## Crystals that contain oxygen: calculated refractive index and mean nearest-neighbour distance

For 8 crystals that contain oxygen, the following table gives the refractive index and mean nearest-neighbour distance. These values come from calculations with PBEsol, carried out in VASP.

| crystal | structure | long-wavelength refractive index | mean nearest-neighbour distance (Å) |
|---|---|---|---|
| Ca2HfGeO6 | Fm-3m | 2.072 | 2.0612 |
| SrBiSbO6 | P312 | 2.002 | 2.0827 |
| SiO2 | Pbcn | 1.879 | 1.7707 |
| Sc2AlGaO6 | P-6m2 | 2.073 | 1.9389 |
| NbAlO4 | P2/c | 2.246 | 1.8929 |
| HfTiGe2O6 | Amm2 | 2.456 | 1.9009 |
| Ta2MoO8 | Cmm2 | 2.507 | 1.8853 |
| ZnGeSn2O6 | R3 | 2.483 | 2.0712 |

The refractive index does not appear to follow the mean nearest-neighbour distance in any clear way for these crystals. The mean nearest-neighbour distance ranges from 1.7707 Å for SiO2 up to 2.0827 Å for SrBiSbO6, so these two crystals mark the smallest and the largest mean nearest-neighbour distance in the table. A close similarity in mean nearest-neighbour distance does not guarantee one in refractive index. SrBiSbO6 (2.0827 Å) and ZnGeSn2O6 (2.0712 Å) are a case in point, with a refractive index of 2.002 and 2.483.